Maximum gap near the Fermi level, change in volume per atom and distance to the site's neighbours of point defects in crystals that contain gallium

Calculated values of maximum gap near the Fermi level, change in volume per atom and distance to the site's neighbours are given for 16 point defects in crystals that contain gallium. All calculations were carried out in VASP 6.6.1 at the r2SCAN level.

\begin{tabular}{lrrrrr}
\hline
crystal & crystal structure & defect & max. gap near the Fermi level (eV) & change in volume (\%) & mean distance to neighbours (Å) \\
\hline
YGaO3 & P6\_3cm & Ge-doped, cell of 30 atoms & 3.2 & 0.9 & 1.94 \\
Al5GaN6 & Cm & 16.7\% O & 2.9 & 2.7 & 2.00 \\
Al2Ga3N5 & I-4m2 & 10\% Zn & 2.8 & 0.6 & 2.01 \\
GaAlN2 & P3m1 & Ge-doped, cell of 32 atoms & 2.7 & 1.7 & 1.97 \\
Be2GaCuSe4 & I-42m & Mg-doped, cell of 32 atoms & 1.6 & 2.7 & 2.52 \\
Al4GaSb5 & Imm2 & Ge-doped, cell of 30 atoms & 1.3 & -1.5 & 2.48 \\
AlGa2As3 & Cmc2\_1 & Si-doped, cell of 24 atoms & 1.1 & 0.0 & 2.41 \\
GaAgO2 & R-3m & S-doped, cell of 28 atoms & 1.1 & 4.2 & 2.28 \\
Y2ScGaN4 & R-3m & 25\% Ca & 1.1 & 0.3 & 2.47 \\
GaN & wurtzite & 5.56\% Au & 1.0 & 1.9 & 2.18 \\
AlGaCu2S4 & I-42m & 25\% Zn & 0.9 & 4.0 & 2.34 \\
Al2GaSb3 & P3m1 & Zn-doped, cell of 36 atoms & 0.7 & -0.3 & 2.64 \\
Al2GaInSb4 & Cm & 25\% Te & 0.6 & 3.3 & 2.84 \\
GaCuSe2 & I-42d & 12.5\% Mg & 0.5 & 2.9 & 2.56 \\
Ga4Sb3As & I-42m & Se-doped, cell of 32 atoms & 0.3 & 1.4 & 2.60 \\
GaIn3P4 & R3m & 25\% Se & 0.3 & 6.7 & 2.59 \\
\hline
\end{tabular}

For most crystals in the table, a larger distance to the site's neighbours is accompanied by a smaller maximum gap near the Fermi level. One deviation is found for Mg-doped Be2GaCuSe4 and GaN with 5.56% Au. The distance to the site's neighbours is 2.52 Å for Mg-doped Be2GaCuSe4 and 2.18 Å for GaN with 5.56% Au, while the maximum gap near the Fermi level is 1.6 eV and 1.0 eV, so the maximum gap near the Fermi level of Mg-doped Be2GaCuSe4 is larger despite its larger distance to the site's neighbours. A mean maximum gap near the Fermi level of 2.1 eV is obtained for the 5 crystals that contain nitrogen, compared with 1.1 eV for the others.